Results for films that contain tungsten: surface energy, work function, density of states near the Fermi level and mean nearest-neighbour distance

Each row of the table is one of 13 films that contain tungsten, with its surface energy, work function, density of states near the Fermi level and mean nearest-neighbour distance as obtained from LDA calculations in Quantum ESPRESSO.

<table>
<tr><th>crystal</th><th>crystal structure</th><th>film</th><th>surface energy (J/m²)</th><th>work function (eV)</th><th>DOS within 0.2 eV of the Fermi level (states/eV per atom)</th><th>mean nearest-neighbour distance (Å)</th></tr>
<tr><td>WMoC2S2(010)</td><td>Cm</td><td>5.6 Å</td><td>0.15</td><td>5.5</td><td>0.48</td><td>1.89</td></tr>
<tr><td>WP(100)</td><td>Pnma</td><td>14.2 Å</td><td>2.66</td><td>5.2</td><td>0.49</td><td>2.43</td></tr>
<tr><td>WO2(100)</td><td>rutile</td><td>4.9 Å</td><td>2.33</td><td>6.5</td><td>0.52</td><td>1.93</td></tr>
<tr><td>WMoN2(11-20)</td><td>P6_3/mmc</td><td>7.0 Å</td><td>2.86</td><td>4.7</td><td>0.57</td><td>2.09</td></tr>
<tr><td>WAs(110)</td><td>I4_1md</td><td>4.7 Å</td><td>1.37</td><td>4.9</td><td>0.59</td><td>2.53</td></tr>
<tr><td>TiWCN(11-20)</td><td>P3m1</td><td>8.6 Å</td><td>3.59</td><td>4.5</td><td>0.67</td><td>2.06</td></tr>
<tr><td>AlCoW(0001)</td><td>P3_112</td><td>8.5 Å</td><td>2.11</td><td>4.8</td><td>0.68</td><td>2.47</td></tr>
<tr><td>Nb2W3Mo2(001)</td><td>C2/m</td><td>14.0 Å</td><td>3.98</td><td>4.3</td><td>0.71</td><td>2.64</td></tr>
<tr><td>WMo4(010)</td><td>Fmmm</td><td>6.6 Å</td><td>3.36</td><td>5.0</td><td>0.90</td><td>2.64</td></tr>
<tr><td>MnW3(0001)</td><td>R-3m</td><td>4.5 Å</td><td>3.58</td><td>4.3</td><td>0.91</td><td>2.41</td></tr>
<tr><td>WMo(100)</td><td>Cmmm</td><td>9.4 Å</td><td>4.10</td><td>4.4</td><td>0.99</td><td>2.63</td></tr>
<tr><td>TiTaWMo(010)</td><td>Cmm2</td><td>9.1 Å</td><td>2.79</td><td>4.9</td><td>1.13</td><td>2.67</td></tr>
<tr><td>WMoSi4(100)</td><td>C2/m</td><td>3.9 Å</td><td>2.71</td><td>4.6</td><td>1.17</td><td>2.47</td></tr>
</table>

The work function mostly runs against the surface energy, so that a higher surface energy tends to come with a smaller work function. This does not hold for WMo4(010) and AlCoW(0001). Although WMo4(010) has the higher surface energy of the two (3.36 J/m² against 2.11 J/m²), its work function is larger, at 5.0 eV against 4.8 eV.